The table lists the density of states near the Fermi level and work function of 10 films with (010) faces, calculated with PBEsol in GPAW 26.7.0.

```
crystal        crystal structure                    film  DOS within 0.2 eV of the Fermi level (states/eV per atom)  work function (eV)
HfWO4(010)                  Pmmm                  10.3 Å                                                        0.7               3.232
VWSi4(010)                  Cmmm                   7.8 Å                                                        0.6               4.342
Al3Ir(010)                  C2/m                   8.7 Å                                                        0.5               4.403
AlCuAg2(010)                  Cm                   4.4 Å                                                        0.5               4.379
PdSi(010)                   Pnma                   6.8 Å                                                        0.3               4.641
MgAl3In2(010)                  –  7 Å, In at the surface                                                        0.4               3.864
Fe3Co(010)                  Cmmm                   4.0 Å                                                        1.0               4.929
Ni2SiGe(010)              P2_1/m                   6.7 Å                                                        0.4               4.752
SrPb(010)                   Cmcm                   6.1 Å                                                        0.4               2.315
SrAl2Ga2(010)               Imm2                   6.7 Å                                                        0.5               3.921
```

No clear relation between the density of states near the Fermi level and the work function is found in this table. For Fe3Co(010), a density of states near the Fermi level of 1.0 states/eV per atom is obtained, the highest in the table. The lowest, 0.3 states/eV per atom, is obtained for PdSi(010).